### Calculated volume per atom and bulk modulus across crystals of space group Pm-3m

The values of volume per atom and bulk modulus in the table come from PET-MAD-S 1.6 calculations in UPET on 16 crystals of space group Pm-3m.

```
crystal   volume per atom (Å³)  bulk modulus (GPa)
Sc3AlN4                  10.65               213.9
KB6                      10.68               110.7
Sc4CN3                   11.58               181.7
Sc3InN4                  11.66               196.9
NaAg3F4                  14.58                66.6
Mg3GaN                   15.47                73.3
LiAlAg2                  15.63                72.2
S                        17.06                81.1
Lu4Se3S                  21.48                90.2
ThSc3As4                 22.98                94.9
CdPb3S4                  25.31                60.3
Y4PTe3                   27.62                65.7
Ca4TeSe3                 27.84                47.6
Na3SI                    29.51                19.4
Ca3PI3                   33.64                33.0
Ca3AsI3                  34.46                31.5
```

- Of all entries, Ca3AsI3 has the largest volume per atom, at 34.46 Å³, and Sc3AlN4 has the smallest, at 10.65 Å³.
- A higher bulk modulus tends to go with a smaller volume per atom in this set.
- One exception involves ThSc3As4 and NaAg3F4. The bulk modulus of ThSc3As4 is higher (94.9 GPa against 66.6 GPa), but its volume per atom is larger (22.98 Å³ against 14.58 Å³).